I calculated net spin moments per atom for 10 crystals that contain oxygen with PBE+U, using SIESTA. The results are collected in the table below. All structures used here had first been relaxed with PBE. The column with the mean atomic mass comes from the formulas, not from the calculations.

```
crystal,net moment per atom (μB),mean atomic mass (u)
YCrO3 (R-3c),0.00,37.8
Ga2NiO4 (R3m),0.00,37.4
MnCO3 (R-3c),0.00,23.0
HfMnO3 (R-3),0.00,56.3
VCrO3 (R32),0.00,30.2
TiNiO3 (R-3),0.40,30.9
LiHf2FeO6 (R3),0.50,51.6
CrBiO3 (R32),0.60,61.8
MnFe2O4 (spinel),0.71,32.9
MgCoO2 (Pmn2_1),0.75,28.8
```

No clear connection between the net spin moment per atom and the mean atomic mass shows up in these results.